The table lists the calculated elastic constant C13, elastic constant C11 and elastic constant C44 of 6 crystals of space group P-6m2 that contain carbon, obtained with rev-vdW-DF2 in VASP.

```
crystal  C13 (GPa)  C11 (GPa)  C44 (GPa)
SiPbC2        7.03     279.02          4
GeSiC2        3.31     470.75          7
GePbC2        9.78     271.95         12
SiSnC2        7.67     356.36          6
TiSiC2       52.07     341.75         80
ZrSiC2       55.77     249.32         70
```

A higher elastic constant C44 mostly goes with a higher elastic constant C13. GeSiC2 runs against this tendency: its elastic constant C44 is higher than that of SiPbC2 (7 GPa vs. 4 GPa), but its elastic constant C13 is lower (3.31 GPa vs. 7.03 GPa). Among these crystals, TiSiC2 has the highest elastic constant C44, at 80 GPa, and SiPbC2 the lowest elastic constant C44, at 4 GPa.